For 8 films with (010) faces, the work function, surface energy and mean nearest-neighbour distance were calculated in CP2K with PBE, and the table collects the results.

```
crystal,crystal structure,film,work function (eV),surface energy (J/m²),mean nearest-neighbour distance (Å)
VCoSi(010),Pnma,5.3 Å,4.71,3.006,2.2965
HfSi(010),Pnma,7.5 Å,3.71,1.877,2.5438
TiGe2(010),Fddd,6.5 Å,4.65,1.215,2.6313
TaAgW3(010),Cm,4.6 Å,4.59,2.337,2.6449
WMo2(010),Fmmm,6.7 Å,4.78,3.024,2.6829
WMo(010),Imma,6.7 Å,4.89,3.195,2.6846
TaW(010),Cmmm,11.5 Å,4.91,2.802,2.7539
NbPt2(010),Immm,9.9 Å,4.72,2.709,2.7817
```

A larger work function tended to go with a higher surface energy. This did not hold for TaW(010) and WMo2(010). TaW(010) had a larger work function (4.91 eV, against 4.78 eV for WMo2(010)), and yet its surface energy was lower: 2.802 J/m² against 3.024 J/m².

The work function ranged from 3.71 eV for HfSi(010) to 4.91 eV for TaW(010). Averaged over the 4 crystals that contain tungsten, the work function was 4.79 eV, compared with 4.45 eV for the others.